### Crystals of three elements: band gaps

For this report I calculated the band gaps of 11 crystals of three elements, using HSE06@PBE in GPAW 26.7.0, and the results are gathered in the table below. All structures had first been relaxed with PBE, and these relaxed structures were then used for the calculations. It should be said that the mean atomic mass is taken from the formula and is not an output of the calculations.

| crystal | structure | band gap (eV) | mean atomic mass (u) |
|---|---|---|---|
| NaGaSe2 | I4/mcm | 2.445 | 62.66 |
| CaCO3 | Ama2 | 6.708 | 20.02 |
| HfSiO4 | P2_1 | 6.336 | 45.10 |
| HfAu2S3 | Cc | 3.024 | 111.44 |
| HgPbS2 | P3m1 | 1.294 | 117.98 |
| SiP2O7 | P6_3/m | 7.883 | 20.20 |
| Sr2TeCl2 | Ibam | 3.356 | 74.75 |
| La5LuO9 | P3m1 | 5.805 | 67.57 |
| YTaO4 | P2_1 | 5.069 | 55.64 |
| ZnSnO2 | I4mm | 1.963 | 54.02 |
| ZnPb2Cl6 | I4/mmm | 3.290 | 76.94 |

On the whole, crystals with a larger band gap have a lower mean atomic mass, although the pattern is not perfect. One exception concerns Sr2TeCl2 and ZnSnO2. The band gap is larger for Sr2TeCl2 (3.356 eV) than for ZnSnO2 (1.963 eV), while the mean atomic mass of Sr2TeCl2, at 74.75 u, is higher than that of ZnSnO2, at 54.02 u.

Likewise, ZnPb2Cl6 has a larger band gap than NaGaSe2 (3.290 eV and 2.445 eV respectively), but the mean atomic mass of ZnPb2Cl6 is higher, with 76.94 u against 62.66 u. Looking at the band gap, the two ends of the range are SiP2O7 at 7.883 eV and HgPbS2 at 1.294 eV.